Results for crystals of space group I4/mmm: elastic constant C13 and volume per atom

For 11 crystals of space group I4/mmm, the elastic constant C13 and volume per atom were calculated with LDA, using SIESTA, and are collected in the following table.

```
crystal   C13 (GPa)  volume per atom (Å³)
Ba4Bi2O          24                 34.86
Ba4Sb2O          25                 33.96
Sn               53                 26.21
In               45                 25.13
Bi2SeO2          58                 18.16
Ga               66                 17.37
Li3BrCl2         17                 16.77
TaAl3            60                 15.14
VAl3             52                 14.03
ZrH2            122                  8.79
TiH2            145                  6.81
```

Where the volume per atom is larger, the elastic constant C13 is mostly lower. An exception is seen with Sn and Li3BrCl2: Sn has the larger volume per atom (26.21 Å³ against 16.77 Å³), yet its elastic constant C13 (53 GPa) is higher than that of Li3BrCl2 (17 GPa). Another case of this kind is given by Ga and VAl3. The volume per atom of Ga is larger, at 17.37 Å³ against 14.03 Å³, but the elastic constant C13 of Ga is higher, with 66 GPa compared with 52 GPa for VAl3. The elastic constant C13 ranges from 17 GPa for Li3BrCl2 to 145 GPa for TiH2. The mean elastic constant C13 is 36 GPa among the 3 crystals that contain oxygen and 70 GPa among the others.